This memo reports the density and volume per atom of 11 crystals of space group R-3m that contain selenium. All values were calculated with PBE using CP2K 2026.2.

| crystal | density (g/cm³) | volume per atom (Å³) |
|---|---|---|
| Pb2TeSe | 7.91 | 32.585 |
| Sn2TeSe | 6.02 | 30.621 |
| Ca2TeSe | 4.00 | 29.738 |
| Ge2Pb3Se5 | 7.14 | 27.029 |
| Cd2TeSe | 6.82 | 26.257 |
| AgBiSe2 | 7.72 | 25.533 |
| HfSnSe4 | 6.68 | 25.396 |
| Ge2TeSe | 5.83 | 25.055 |
| ZnPbSe2 | 7.28 | 24.538 |
| Zr3HfSe8 | 6.70 | 22.385 |
| Zn2SeS | 5.55 | 18.072 |

The volume per atom and the density of these crystals do not appear to be related in any clear way. Density follows directly from two quantities: the mean atomic mass and the volume per atom, the former divided by the latter. With u and Å³ as units, the factor 1.6605 gives g/cm³. A mean volume per atom of 28.851 Å³ is obtained for the 5 crystals that contain tellurium, against 23.826 Å³ for all others. At 32.585 Å³, the volume per atom of Pb2TeSe is the largest in this set. That of Zn2SeS, at 18.072 Å³, is the smallest. A close match in volume per atom does not imply a close match in density. The volume per atom of AgBiSe2 is 25.533 Å³ and that of Ge2TeSe is 25.055 Å³, while the corresponding densities are 7.72 g/cm³ and 5.83 g/cm³.